SIESTA calculations at the revPBE level supplied the band gap, density and volume per atom of the 6 crystals that contain sulfur collected here.

```
crystal,band gap (eV),density (g/cm³),volume per atom (Å³)
Cd2SeS (P4/mmm),0.000,6.073,22.959
PbS (P6_3mc),0.671,6.770,29.344
ZnS (wurtzite),2.240,3.813,21.215
Cd3SiS (P3m1),0.000,5.834,22.621
SrCuSO (Pmmm),0.000,4.321,19.139
Ta3NbS10 (Pmm2),0.000,4.556,24.894
```

Where the density is higher, the volume per atom is usually larger too. One pair that goes against it is Cd2SeS and Ta3NbS10. Although Cd2SeS has the higher density, 6.073 g/cm³ compared with 4.556 g/cm³, its volume per atom of 22.959 Å³ is smaller than the 24.894 Å³ of Ta3NbS10.

Mean atomic mass divided by volume per atom gives the density. If the mass is in u and the volume in Å³, a factor of 1.6605 turns the result into g/cm³. Across the table, densities run from 3.813 g/cm³ for ZnS to 6.770 g/cm³ for PbS. Measured band gaps are usually larger than those calculated with revPBE. revPBE tends to overestimate volumes slightly, and the densities are correspondingly slightly low.